### Surface energy, mean nearest-neighbour distance, band gap and ionisation energy calculated for films with (11-20) faces

Here the surface energy, mean nearest-neighbour distance, band gap and ionisation energy of 7 films with (11-20) faces are shown. Each value was calculated in Quantum ESPRESSO, with PBE as the method.

| crystal | crystal structure | film | surface energy (J/m²) | mean nearest-neighbour distance (Å) | band gap (eV) | ionisation energy (eV) |
|---|---|---|---|---|---|---|
| ScInN2(11-20) | R-3m | 6.6 Å | 1.84 | 2.1298 | 0.4 | 4.36 |
| GaAlN2(11-20) | P3m1 | 4.8 Å | 1.99 | 1.8539 | 1.5 | 5.45 |
| NaBiSeS(11-20) | R3m | 6.2 Å | 0.54 | 2.6938 | 0.8 | 4.73 |
| BN(11-20) | wurtzite | 11.5 Å | 2.19 | 1.5223 | 4.0 | 6.72 |
| GaInSb2(11-20) | R3m | 6.8 Å | 0.39 | 2.7342 | 0.2 | 4.61 |
| AlB3N4(11-20) | P3m1 | 5.4 Å | 0.02 | 1.4737 | 2.5 | 5.47 |
| SrMg2N2(11-20) | P-3m1 | 7.3 Å | 1.28 | 2.1853 | 0.7 | 3.37 |

It can be seen that band gap and ionisation energy mostly rise together: the crystals with a larger band gap usually have a higher ionisation energy. An exception to this tendency is formed by SrMg2N2(11-20) and GaInSb2(11-20). The band gap of SrMg2N2(11-20) is larger (0.7 eV against 0.2 eV), yet its ionisation energy (3.37 eV) is lower than that of GaInSb2(11-20) (4.61 eV). The smallest band gap in this set, 0.2 eV, belongs to GaInSb2(11-20), and the largest band gap, 4.0 eV, belongs to BN(11-20).